Calculated mean nearest-neighbour distance and formation energy of crystals of space group I4/mmm that contain sulfur

Calculations with r2SCAN+rVV10 in the unnamed plane-wave code gave the mean nearest-neighbour distance and formation energy of 10 crystals of space group I4/mmm that contain sulfur. The table below shows the results. The column for mean atomic mass is taken from the formula of each crystal. It is not a calculated result.

\begin{tabular}{lrrr}
\hline
crystal & mean nearest-neighbour distance (Å) & formation energy (eV/atom) & mean atomic mass (u) \\
\hline
Zr2CS2 & 2.40 & -1.0804 & 51.7 \\
Hf2CS2 & 2.37 & -1.0595 & 86.6 \\
Ti2CS2 & 2.23 & -0.9639 & 34.4 \\
Cd2Sn2PbS5 & 2.70 & -0.6388 & 83.0 \\
Cd3TeS2 & 2.68 & -0.5944 & 88.2 \\
Pb3TeS2 & 2.96 & -0.5910 & 135.6 \\
Sn3TeS2 & 2.88 & -0.3545 & 91.3 \\
Hg3TeS2 & 2.67 & -0.0914 & 132.2 \\
Ge3TeS2 & 2.66 & -0.0863 & 68.3 \\
Sn2CS2 & 2.40 & 0.4593 & 62.7 \\
\hline
\end{tabular}

The smallest mean nearest-neighbour distance is found for Ti2CS2, with 2.23 Å. The largest is found for Pb3TeS2, with 2.96 Å. The table shows a tendency. The higher the mean atomic mass, the larger the mean nearest-neighbour distance, in most cases.

Compare Hf2CS2 and Ge3TeS2. The mean atomic mass is 86.6 u for Hf2CS2 and 68.3 u for Ge3TeS2. The mean nearest-neighbour distance is 2.37 Å for Hf2CS2 and 2.66 Å for Ge3TeS2. So Hf2CS2 has the higher mean atomic mass but the smaller mean nearest-neighbour distance. An additional exception involves Hg3TeS2 and Cd2Sn2PbS5. Hg3TeS2 has a higher mean atomic mass, with 132.2 u against 83.0 u for Cd2Sn2PbS5. Its mean nearest-neighbour distance of 2.67 Å is nevertheless smaller than the 2.70 Å of Cd2Sn2PbS5. Down the group, the mean nearest-neighbour distance rises at each step: Ge3TeS2 2.66 Å, Sn3TeS2 2.88 Å, Pb3TeS2 2.96 Å.